LDA calculations in GPAW gave the effective electron mass and minimum direct gap listed here for 18 crystals that contain tantalum. All structures had been relaxed with PBEsol first. The column of mean atomic mass is taken from the formula alone.

```
crystal    structure  mean atomic mass (u)  electron mass (mₑ)  minimum direct gap (eV)
Li2TaNbO6       P4/m                  38.4                 0.4                     2.32
Li2TaNbO6         R3                  38.4                 1.2                     3.49
Li2TaSbO6         R3                  41.3                 0.7                     3.48
LiTaO3           R3c                  47.2                 0.9                     3.68
ScTaO4          P2_1                  48.3                 1.9                     3.11
NaLiTa2O6      Fm-3m                  48.8                 0.4                     2.21
NaTaO3           R-3                  50.4                 1.9                     4.66
KLiTa2O6          R3                  50.4                 0.9                     2.78
TaGaO4          P2/c                  52.4                 0.9                     3.53
TaSbO5          Pmmm                  54.7                 0.4                     1.28
TaSbO5          I4mm                  54.7                 0.9                     1.86
RbLiTa2O6      Fm-3m                  55.0                 0.4                     2.08
Ba2ScTaO6       Pmm2                  59.7                 0.5                     1.20
CsLiTa2O6      Fm-3m                  59.8                 0.4                     2.00
CsNaTa2O6       Amm2                  61.4                 0.5                     2.47
Ta3VS10           Pm                  65.3                 1.6                     0.77
TaNbN2          Imm2                  75.5                 0.5                     0.62
Ba2TaBiS6      Fm-3m                  85.7                 0.6                     0.98
```

The minimum direct gap ranges from 0.62 eV for TaNbN2 to 4.66 eV for NaTaO3. Crystals with a larger minimum direct gap mostly have a lower mean atomic mass. The trend fails for NaTaO3 against Li2TaNbO6 (P4/m). With the larger minimum direct gap (4.66 eV against 2.32 eV), NaTaO3 has the higher mean atomic mass (50.4 u against 38.4 u). The 15 crystals that contain oxygen have a mean minimum direct gap of 2.68 eV, the others one of 0.79 eV.